For this exercise, the change in volume per atom, density of states near the Fermi level and distance to the site's neighbours of 9 oxygen-doped crystals were calculated with PBEsol, using the unnamed plane-wave code, and collected in the table below.

| crystal | crystal structure | defect | change in volume (%) | DOS within 0.4 eV of the Fermi level (states/eV per atom) | mean distance to neighbours (Å) |
|---|---|---|---|---|---|
| Ti2N | I4_1/amd | O-doped, cell of 30 atoms | -0.19 | 0.5 | 2.065 |
| Zr2Hf2CN3 | R3m | O-doped, cell of 32 atoms | 0.05 | 0.3 | 2.349 |
| Ti2BrN | P-6m2 | O-doped, −1% biaxial strain in the (0001) plane, cell of 36 atoms | 0.08 | 0.6 | 2.207 |
| Hf3Ta3BC5 | Cm | O-doped, cell of 36 atoms | 0.09 | 0.3 | 2.335 |
| ZrHf2TiN4 | C2/m | O-doped, cell of 32 atoms | 0.09 | 0.4 | 2.308 |
| ZrN | rock salt | O-doped, cell of 32 atoms | 0.12 | 0.3 | 2.359 |
| Ti2CN | Pmmn | O-doped, cell of 32 atoms | 0.22 | 0.3 | 2.192 |
| B13C2 | R-3m | O-doped, cell of 60 atoms | 0.36 | 0.1 | 1.886 |
| Mn2Co2N | Cmmm | O-doped, cell of 25 atoms | 0.79 | 0.8 | 1.952 |

In this table, the distance to the site's neighbours and the density of states near the Fermi level showed no clear relation to each other. Reading down the column, we found the highest density of states near the Fermi level for O-doped Mn2Co2N (0.8 states/eV per atom) and the lowest density of states near the Fermi level for O-doped B13C2 (0.1 states/eV per atom).

Averaged over the 4 crystals that contain carbon, the density of states near the Fermi level was 0.2 states/eV per atom. The remaining crystals averaged 0.5 states/eV per atom. Although their distances to the site's neighbours were close (2.207 Å for O-doped Ti2BrN, 2.192 Å for O-doped Ti2CN), the densities of states near the Fermi level differed clearly: 0.6 states/eV per atom against 0.3 states/eV per atom.